Below are densities of states near the Fermi level of 15 crystals that contain tantalum. They come from r2SCAN calculations run in VASP. Structure relaxation was done separately, with PBEsol. No calculation was needed for the mean atomic mass. The formula gives it.

\begin{tabular}{lrr}
\hline
crystal & mean atomic mass (u) & DOS within 0.2 eV of the Fermi level (states/eV per atom) \\
\hline
LiLaTa2O6 (P4/mmm) & 60.4 & 0.272 \\
TaNb2C3 (I4/mmm) & 67.1 & 0.283 \\
TiTaPb2O6 (P4/mmm) & 73.9 & 0.289 \\
TaNbN (P3m1) & 96.0 & 0.369 \\
TaSi2SnC2 (Imm2) & 63.3 & 0.375 \\
ZrTi2TaSi4 (Pm) & 60.0 & 0.426 \\
TaGaNi2 (Heusler) & 92.0 & 0.503 \\
HfTi2TaSi4 (Pmmm) & 70.9 & 0.511 \\
Ta3VC2N2 (P3m1) & 80.7 & 0.562 \\
TaCo6W (P-6m2) & 89.8 & 0.902 \\
Ta6SiGe (Pm-3) & 148.3 & 0.974 \\
TaWMo2As4 (P-6m2) & 107.0 & 0.990 \\
Ti2Ta2NbCo5 (P4/mmm) & 84.5 & 1.084 \\
Hf3Ta2 (P3m1) & 179.5 & 1.208 \\
Ta5Nb (P2/m) & 166.3 & 1.226 \\
\hline
\end{tabular}

As a tendency, a higher density of states near the Fermi level goes with a higher mean atomic mass. The tendency does not hold for HfTi2TaSi4 and TaNbN. HfTi2TaSi4 has a higher density of states near the Fermi level (0.511 states/eV per atom vs. 0.369 states/eV per atom). Its mean atomic mass is nonetheless lower (70.9 u vs. 96.0 u). Calculations of this kind do not show whether all of these crystals can be made. Some exist only on paper.